## Calculated shear modulus, Debye temperature and product of resistivity and mean free path for crystals that contain hafnium

The numbers below are calculated, not measured. They give shear modulus, Debye temperature and product of resistivity and mean free path for 14 crystals that contain hafnium, from r2SCAN runs in the unnamed plane-wave code.

```json
[
  {"crystal": "LiHf2 (I4/mmm)", "shear modulus (GPa)": 29.69, "elastic Debye temperature (K)": 210, "resistivity × mean free path (×10⁻¹⁶ Ω m²)": 17.682},
  {"crystal": "HfNbSi2 (R-3m)", "shear modulus (GPa)": 61.30, "elastic Debye temperature (K)": 362, "resistivity × mean free path (×10⁻¹⁶ Ω m²)": 13.663},
  {"crystal": "HfPtRuSi2 (I-4m2)", "shear modulus (GPa)": 97.82, "elastic Debye temperature (K)": 391, "resistivity × mean free path (×10⁻¹⁶ Ω m²)": 13.494},
  {"crystal": "HfWC (P3m1)", "shear modulus (GPa)": 129.27, "elastic Debye temperature (K)": 407, "resistivity × mean free path (×10⁻¹⁶ Ω m²)": 57.103},
  {"crystal": "HfTi3N2 (Amm2)", "shear modulus (GPa)": 114.97, "elastic Debye temperature (K)": 554, "resistivity × mean free path (×10⁻¹⁶ Ω m²)": 14.055},
  {"crystal": "ZrHfCN (P3m1)", "shear modulus (GPa)": 151.62, "elastic Debye temperature (K)": 558, "resistivity × mean free path (×10⁻¹⁶ Ω m²)": 14.382},
  {"crystal": "HfNbCN (P3m1)", "shear modulus (GPa)": 160.30, "elastic Debye temperature (K)": 566, "resistivity × mean free path (×10⁻¹⁶ Ω m²)": 30.227},
  {"crystal": "Hf2TaC3 (P-3m1)", "shear modulus (GPa)": 217.43, "elastic Debye temperature (K)": 581, "resistivity × mean free path (×10⁻¹⁶ Ω m²)": 14.022},
  {"crystal": "ZrHf2CN2 (P-3m1)", "shear modulus (GPa)": 183.42, "elastic Debye temperature (K)": 581, "resistivity × mean free path (×10⁻¹⁶ Ω m²)": 8.915},
  {"crystal": "Hf2VCN2 (P3m1)", "shear modulus (GPa)": 173.91, "elastic Debye temperature (K)": 581, "resistivity × mean free path (×10⁻¹⁶ Ω m²)": 13.188},
  {"crystal": "ZrHf2C2N (P3m1)", "shear modulus (GPa)": 194.73, "elastic Debye temperature (K)": 601, "resistivity × mean free path (×10⁻¹⁶ Ω m²)": 16.111},
  {"crystal": "HfNbCN (P4/mmm)", "shear modulus (GPa)": 187.99, "elastic Debye temperature (K)": 611, "resistivity × mean free path (×10⁻¹⁶ Ω m²)": 7.505},
  {"crystal": "Hf2TiC2N (P3m1)", "shear modulus (GPa)": 196.14, "elastic Debye temperature (K)": 624, "resistivity × mean free path (×10⁻¹⁶ Ω m²)": 14.879},
  {"crystal": "HfTi2C3 (I4/mmm)", "shear modulus (GPa)": 187.49, "elastic Debye temperature (K)": 724, "resistivity × mean free path (×10⁻¹⁶ Ω m²)": 28.755}
]
```

The largest product of resistivity and mean free path in the table belongs to HfWC (57.103 ×10⁻¹⁶ Ω m²). The smallest belongs to HfNbCN (P4/mmm) (7.505 ×10⁻¹⁶ Ω m²). I looked for a relation between product of resistivity and mean free path and shear modulus. In this table there isn't a clear one.